For 15 crystals that contain iridium, the density, density of states near the Fermi level and mean nearest-neighbour distance were calculated with LAK in VASP. The results are given below. The mean atomic mass is computed from the formula and is not an output of the calculations.

```
crystal     structure  density (g/cm³)  mean atomic mass (u)  DOS within 0.2 eV of the Fermi level (states/eV per atom)  mean nearest-neighbour distance (Å)
NdAuIrSi3       P-6m2            9.643                   103                                                      0.880                                 2.66
Co2NiIr          P3m1           12.236                    92                                                      0.769                                 2.53
Ga3Ir4Si        Im-3m           14.914                   126                                                      0.722                                 2.63
Ti7Ir            Pm-3            6.434                    66                                                      1.931                                 2.62
Fe2IrSn         F-43m           11.543                   106                                                      0.604                                 2.70
CuIr             R-3m           15.594                   128                                                      1.171                                 2.66
PtIr             R-3m           21.050                   194                                                      1.292                                 2.77
Ir3Te5Se           Cm            9.726                   144                                                      0.186                                 2.64
TiCo3Ir3Mo      P-4m2           13.974                   112                                                      0.520                                 2.64
In2Ir          P4/mmm           10.786                   141                                                      0.258                                 2.84
Ti3Ir           Pm-3n            8.672                    84                                                      1.186                                 2.60
TiNbIr6         P-6m2           17.870                   162                                                      0.485                                 2.74
IrRu          WC type           16.991                   147                                                      0.912                                 2.70
Ta7Ir            Pm-3           16.508                   182                                                      0.753                                 2.70
V3Ir            Pm-3n           10.377                    86                                                      0.446                                 2.47
```

Crystals with a larger mean nearest-neighbour distance tend to have a higher mean atomic mass as well, though not without exception. The tendency does not hold for Fe2IrSn and Ir3Te5Se. Although Fe2IrSn has a larger mean nearest-neighbour distance (2.70 Å against 2.64 Å), its mean atomic mass is lower (106 u against 144 u).

For Ga3Ir4Si and Ti7Ir, the mean nearest-neighbour distance hardly differs (2.63 Å against 2.62 Å), whereas the mean atomic mass differs markedly (126 u against 66 u). At 2.84 Å, the mean nearest-neighbour distance of In2Ir is the largest in the set. The mean nearest-neighbour distance of V3Ir, 2.47 Å, is the smallest.